The table below collects the linear thermal expansion coefficient at 300 K, Grüneisen parameter and elastic constant C12 for 20 crystals that contain copper, computed with PBEsol in VASP 6.6.1.

| crystal | linear thermal expansion at 300 K (×10⁻⁶/K) | Grüneisen parameter at 300 K | C12 (GPa) |
|---|---|---|---|
| CuInS2 (R-3m) | 2.90 | 0.288 | 34.9 |
| Cu2HgI4 (P-42m) | 13.84 | 0.756 | 21.2 |
| CdCu2SiTe4 (I-42m) | 7.37 | 0.856 | 46.8 |
| Cu2HgSiSe4 (I-42m) | 7.41 | 0.876 | 60.0 |
| ZnCu2GeSe4 (I-42m) | 7.86 | 0.899 | 57.1 |
| Cu2ZnSnS4 (I-42m) | 7.90 | 0.985 | 68.5 |
| K3Cu3As2 (R-3m) | 30.80 | 1.508 | 13.9 |
| CaCu2Si2 (I4/mmm) | 12.85 | 1.633 | 30.6 |
| CaCu5 (P6/mmm) | 14.46 | 1.661 | 72.4 |
| MgCuSb (half-Heusler) | 15.74 | 1.752 | 54.0 |
| AlCuAg (half-Heusler) | 14.48 | 1.819 | 92.6 |
| ScCuAs2 (P4/nmm) | 14.02 | 1.830 | 70.6 |
| LiZnCu2 (Heusler) | 20.79 | 1.928 | 93.9 |
| ZrInCu2 (Heusler) | 12.20 | 1.932 | 110.5 |
| Al2Cu (CdI2 type) | 17.00 | 1.960 | 60.1 |
| Cu3Pt (Cu3Au type) | 11.29 | 2.083 | 173.5 |
| AlCu (WC type) | 16.99 | 2.133 | 87.7 |
| Cu2Sb (P4/nmm) | 17.52 | 2.241 | 67.1 |
| TiAlCuPt (F-43m) | 12.08 | 2.363 | 171.4 |
| CuAuSn (I4/mmm) | 19.30 | 2.720 | 79.2 |

There's a trend here: go to a higher elastic constant C12 and the Grüneisen parameter tends to be larger too. Not every pair fits. With 92.6 GPa, AlCuAg has a higher elastic constant C12 than Cu2Sb (67.1 GPa), and still its Grüneisen parameter of 1.819 is smaller than that of Cu2Sb, 2.241. Split the table into the 4 crystals that contain aluminium and the others, and the mean elastic constant C12 is 103.0 GPa for the first group and 65.9 GPa for the second. If we look down the elastic constant C12 column, Cu3Pt has the highest elastic constant C12, 173.5 GPa, while K3Cu3As2 has the lowest elastic constant C12, 13.9 GPa. Now Cu2HgSiSe4 and Al2Cu are almost equal in elastic constant C12, 60.0 GPa and 60.1 GPa, yet their Grüneisen parameter differs clearly, 0.876 against 1.960. Here the calculations say nothing about whether each crystal can be made. Some of them exist only on paper.